Calculated maximum atomic spin moment and band gap of crystals that contain chromium

The entries in the table are the maximum atomic spin moment and band gap of 6 crystals that contain chromium, computed with LDA in CP2K 2026.2. The atomic positions and cell shapes had already been relaxed with rev-vdW-DF2 before the present calculations. No calculation enters the mean atomic mass. It follows from the formula of each crystal.

| crystal | structure | mean atomic mass (u) | max. spin moment of an atom (μB) | band gap (eV) |
|---|---|---|---|---|
| CrTe2 | P-3m1 | 102.40 | 3.060 | 0.0 |
| VCrTe4 | P-6m2 | 102.22 | 1.050 | 0.0 |
| CrInBr3 | P2_1/c | 81.31 | 4.060 | 0.2 |
| CrPCl | P-6m2 | 39.47 | 0.000 | 0.0 |
| CrPS4 | C2/m | 35.20 | 3.111 | 0.4 |
| Cr3AlCl4O4 | Amm2 | 32.40 | 3.054 | 0.6 |

Crystals with a higher mean atomic mass tend to have a smaller band gap, although the trend is not without exceptions. CrInBr3 and CrPCl show that the rule can fail. The mean atomic mass is higher for CrInBr3 (81.31 u) than for CrPCl (39.47 u), whereas the band gap is larger for CrInBr3 (0.2 eV) than for CrPCl (0.0 eV).